### Sheets that contain chlorine and their calculated minimum direct gap and energy above the bulk

The table below lists the minimum direct gap and energy above the bulk of 9 sheets that contain chlorine. All values were calculated with PBE+D3(BJ) in Quantum ESPRESSO 7.5.

| crystal | form | minimum direct gap (eV) | energy above the bulk (J/m²) |
|---|---|---|---|
| Zn2NCl | single layer | 0.503 | 0.345 |
| CuTe2Cl | 3 layers | 0.653 | 0.470 |
| In2NCl | single layer | 1.000 | 0.343 |
| LuTlAsCl | 2 layers | 1.692 | 0.294 |
| Ga4N3Cl3 | single layer | 2.238 | 0.243 |
| Cd3HgBr3Cl5 | 2 layers | 2.514 | 0.206 |
| Cd2HgCl6 | 2 layers | 2.701 | 0.200 |
| CdHgCl4 | single layer | 2.739 | 0.194 |
| MgCdCl4 | single layer | 4.344 | 0.193 |

The energy above the bulk and the minimum direct gap move mostly in opposite directions: a higher energy above the bulk usually goes with a smaller minimum direct gap. Compare CuTe2Cl with Zn2NCl: although CuTe2Cl has the higher energy above the bulk, 0.470 J/m² as opposed to 0.345 J/m², its minimum direct gap (0.653 eV) is larger than that of Zn2NCl (0.503 eV). With an energy above the bulk of 0.194 J/m² for CdHgCl4 and 0.193 J/m² for MgCdCl4, the two crystals are almost alike in this respect, yet their minimum direct gap differs markedly, 2.739 eV compared with 4.344 eV. No crystal here exceeds MgCdCl4 in minimum direct gap, which reaches 4.344 eV, and none falls below Zn2NCl, which comes to 0.503 eV.